Comparing band gaps across crystals that contain nitrogen

For 10 crystals that contain nitrogen, we compute the band gaps with LDA, using FLEUR, and collect the results in the table below. The crystal structures come from an earlier relaxation with PBEsol. Unlike the other columns, the mean atomic mass is not a calculated result but follows from the formula.

| crystal | structure | mean atomic mass (u) | band gap (eV) |
|---|---|---|---|
| AlGaPN | P3m1 | 35 | 0.0 |
| ZrHf2N2 | P2/m | 95 | 0.0 |
| GaCd3N | Pm-3m | 84 | 0.0 |
| NbW3CN3 | P3m1 | 87 | 0.0 |
| Y3Sc6GaN10 | Pm | 37 | 0.2 |
| Sc2GaN3 | I4/mmm | 34 | 0.3 |
| GaInN2 | Cm | 53 | 0.5 |
| RbTiCuN2 | P-4m2 | 45 | 0.8 |
| Sc2AlGaN4 | Cm | 30 | 0.9 |
| AlBN2 | R3m | 16 | 3.0 |

The band gap and the mean atomic mass mostly move in opposite directions: a larger band gap usually comes with a lower mean atomic mass. The trend breaks for GaInN2 and AlGaPN. Although the band gap of GaInN2 is larger (0.5 eV, compared with 0.0 eV for AlGaPN), the mean atomic mass of GaInN2 is higher (53 u, compared with 35 u). The mean band gap is 1.3 eV for the 3 crystals that contain aluminium, compared with 0.3 eV for the rest of the table. Band gaps calculated with LDA are usually smaller than measured ones.